Distance to the site's neighbours and change in volume per atom of molybdenum-doped crystals

The table holds calculated distance to the site's neighbours and change in volume per atom of 15 molybdenum-doped crystals. Method: PET-OMat-S. Program: UPET.

```
crystal   crystal structure                      defect  mean distance to neighbours (Å)  change in volume (%)
ZrHfC                Pmn2_1  Mo-doped, cell of 24 atoms                            2.178                  −1.8
PbSe              rock salt  Mo-doped, cell of 32 atoms                            2.743                  −1.7
Sn                  diamond  Mo-doped, cell of 32 atoms                            2.709                  −1.1
HfNbW2C3                R3m  Mo-doped, cell of 28 atoms                            2.158                  −0.8
NbCo2           cubic Laves  Mo-doped, cell of 24 atoms                            2.790                  −0.6
TaNb3N4               P-6m2  Mo-doped, cell of 32 atoms                            2.212                  −0.5
Ba2YTaO6              Fm-3m  Mo-doped, cell of 40 atoms                            1.999                  −0.4
WN                  WC type  Mo-doped, cell of 36 atoms                            2.229                  −0.1
AlIn3O6                  R3  Mo-doped, cell of 40 atoms                            2.168                   0.0
AlP             zinc blende  Mo-doped, cell of 54 atoms                            2.410                   0.2
Ti6CN5                 Cmmm  Mo-doped, cell of 24 atoms                            2.177                   0.3
LuAsO4             I4_1/amd  Mo-doped, cell of 48 atoms                            1.772                   0.8
ZnTe               wurtzite  Mo-doped, cell of 36 atoms                            2.745                   0.9
GaCuSe2               I-42d  Mo-doped, cell of 32 atoms                            2.466                   2.1
Mn2AlB2                Cmmm  Mo-doped, cell of 25 atoms                            2.244                   2.8
```

In this table, the distance to the site's neighbours does not follow the change in volume per atom in any clear way. Mo-doped Mn2AlB2 has the largest change in volume per atom in the table, 2.8 %. The smallest change in volume per atom belongs to Mo-doped ZrHfC, with −1.8 %. Of the crystals in the table, 3 contain aluminium. Mean change in volume per atom of this group: 1.0 %. Mean change in volume per atom of the others: −0.2 %.